The mean nearest-neighbour distance and density of 11 crystals of space group C222, calculated at the r2SCAN level with the unnamed plane-wave code, are listed in the table.

| crystal | mean nearest-neighbour distance (Å) | density (g/cm³) |
|---|---|---|
| TiSi2O6 | 1.6350 | 2.371 |
| Al2Ga4P3N3 | 2.0514 | 4.287 |
| Ti3SnO8 | 1.9400 | 4.492 |
| Al2Ga4As5P | 2.4219 | 4.570 |
| TiNb2Si6 | 2.5637 | 5.164 |
| Ti2VSi4Ge2 | 2.5503 | 5.301 |
| ZrTi2NbSi6Ge2 | 2.5871 | 5.394 |
| Al8Cu2AgAu | 2.5680 | 5.625 |
| ZrHfMo2O8 | 2.0274 | 6.027 |
| ZnNiSn8 | 2.7305 | 7.405 |
| AuPtSn8 | 2.8171 | 9.001 |

Crystals with a larger mean nearest-neighbour distance tend to show a higher density as well. This tendency is not followed by TiNb2Si6 and ZrHfMo2O8. Although the mean nearest-neighbour distance of TiNb2Si6 is larger (2.5637 Å against 2.0274 Å), its density of 5.164 g/cm³ is lower than the 6.027 g/cm³ of ZrHfMo2O8. The upper end of the mean nearest-neighbour distance range is occupied by AuPtSn8 (2.8171 Å) and the lower end by TiSi2O6 (1.6350 Å).